## Mean nearest-neighbour distance, longitudinal speed of sound and Debye temperature for a set of crystals that contain copper

Calculations with PET-MAD-S 1.6+D3(BJ) in UPET 0.3.1 were carried out for 14 crystals that contain copper. The table gives the resulting mean nearest-neighbour distance, longitudinal speed of sound and Debye temperature.

<table>
<tr><th>crystal</th><th>structure</th><th>mean nearest-neighbour distance (Å)</th><th>longitudinal speed of sound (km/s)</th><th>elastic Debye temperature (K)</th></tr>
<tr><td>Cd2CuAg3Ge2Te8</td><td>C2</td><td>2.65</td><td>3.29</td><td>164.2</td></tr>
<tr><td>CdCu4HgSn2Te8</td><td>Amm2</td><td>2.63</td><td>3.31</td><td>168.7</td></tr>
<tr><td>In3CuP2Te2</td><td>P-4m2</td><td>2.56</td><td>4.05</td><td>232.4</td></tr>
<tr><td>CuAg3Br4</td><td>P-43m</td><td>2.53</td><td>2.79</td><td>79.6</td></tr>
<tr><td>Ga2CuAgTe3Se</td><td>Pc</td><td>2.50</td><td>3.57</td><td>195.2</td></tr>
<tr><td>Ga6Cu2AsP3Te4</td><td>Fmm2</td><td>2.44</td><td>4.54</td><td>296.5</td></tr>
<tr><td>Ga2CuAgSe4</td><td>I-4</td><td>2.44</td><td>3.98</td><td>226.7</td></tr>
<tr><td>AlCuTeS</td><td>P-4</td><td>2.39</td><td>4.75</td><td>293.0</td></tr>
<tr><td>Al4Cu4Te3SeS4</td><td>P1</td><td>2.36</td><td>4.88</td><td>304.8</td></tr>
<tr><td>In2Cu2SeS3</td><td>C2</td><td>2.35</td><td>4.42</td><td>253.6</td></tr>
<tr><td>Al2Cu2TeSeS2</td><td>P1</td><td>2.34</td><td>4.99</td><td>313.5</td></tr>
<tr><td>AlCuSeS</td><td>Cc</td><td>2.29</td><td>5.28</td><td>333.3</td></tr>
<tr><td>ZnCu2SiSeS3</td><td>Cm</td><td>2.22</td><td>5.27</td><td>338.6</td></tr>
<tr><td>BeCu2SiSeS3</td><td>Cm</td><td>2.18</td><td>5.88</td><td>407.6</td></tr>
</table>

A higher longitudinal speed of sound generally goes together with a smaller mean nearest-neighbour distance in this table. Comparing CdCu4HgSn2Te8 with CuAg3Br4 gives a counterexample. The longitudinal speed of sound is higher for CdCu4HgSn2Te8 (3.31 km/s against 2.79 km/s), while the mean nearest-neighbour distance is larger (2.63 Å against 2.53 Å). Cd2CuAg3Ge2Te8 shows the largest mean nearest-neighbour distance, 2.65 Å, whereas BeCu2SiSeS3 shows the smallest, 2.18 Å. Not all of the crystals considered need be obtainable in practice. Calculations of this kind do not decide the matter, and some exist only on paper.